Computed band gaps for crystals that contain barium

For 16 crystals that contain barium, the table gives the band gaps as obtained from DSH calculations carried out with VASP. Before these calculations, the structures were relaxed with a different method, r2SCAN. The mean atomic mass is simply obtained from the formula, whereas the other values come from the calculations.

```
crystal	structure	mean atomic mass (u)	band gap (eV)
Ba2TiSnO6	Fm-3m	53.72	5.457
BaSr3O4	Pm-3m	58.02	5.516
BaSrNbAlO6	F-43m	44.08	5.485
Ba2NbAlO6	Fm-3m	49.05	5.438
BaSrO2	P4/mmm	64.24	5.098
BaO	rock salt	76.66	4.690
Ba2LuSbO6	Fm-3m	66.74	6.767
Ba2LaSbO6	Fm-3m	63.13	7.125
BaHfAl2O6	P4/mmm	46.58	4.167
Ba2ZrTiO6	Fm-3m	50.97	4.813
BaZrAl2O6	P4/mmm	37.85	3.744
Ba3SrO4	Pm-3m	70.45	4.888
Ba2TaBiO6	R-3	76.06	4.331
Ba2HfTiO6	Fm-3m	59.70	4.931
BaCN2	R-3m	44.34	5.378
Ba2YSbO6	Fm-3m	58.13	7.074
```

Between the mean atomic mass and the band gap there is no clear relation in this table. The mean band gap is 6.989 eV for the 3 crystals that contain antimony and 4.918 eV for all other crystals in the table.